## Crystals that contain gallium: minimum direct gaps

This page collects calculated minimum direct gaps for 12 crystals that contain gallium. The calculations used rSCAN as implemented in GPAW. Structures come from an earlier relaxation with PBEsol. The mean atomic mass is not a calculated result. It follows from the formula.

```
crystal     structure  mean atomic mass (u)  minimum direct gap (eV)
Al2GaN3          P3m1                  27.6                      3.7
AlGa2BN4        P-42m                  29.2                      3.5
GaAlN2         P4/mmm                  31.2                      2.8
VGaC2          P6_3mc                  36.2                      1.1
Sr2VGaO6        Fm-3m                  39.2                      1.8
GaP          wurtzite                  50.3                      1.8
LuGa2InO6       P-3m1                  52.5                      2.4
Ga8AsP7            R3                  53.1                      0.4
Ga2AsP             Cm                  61.3                      1.4
GaInP2            R3m                  61.6                      1.1
AlGaCu2Se4        I-4                  67.5                      1.0
GaInSe2        Pmn2_1                  85.6                      1.5
```

There is a general tendency for the minimum direct gap to be smaller in crystals where the mean atomic mass is higher. The tendency does not hold for GaInSe2 and Ga8AsP7. With a mean atomic mass of 85.6 u against 53.1 u, GaInSe2 still has a minimum direct gap of 1.5 eV, which is larger than the 0.4 eV of Ga8AsP7. Likewise, LuGa2InO6 has a higher mean atomic mass than VGaC2 (52.5 u against 36.2 u) but a minimum direct gap that is larger (2.4 eV against 1.1 eV).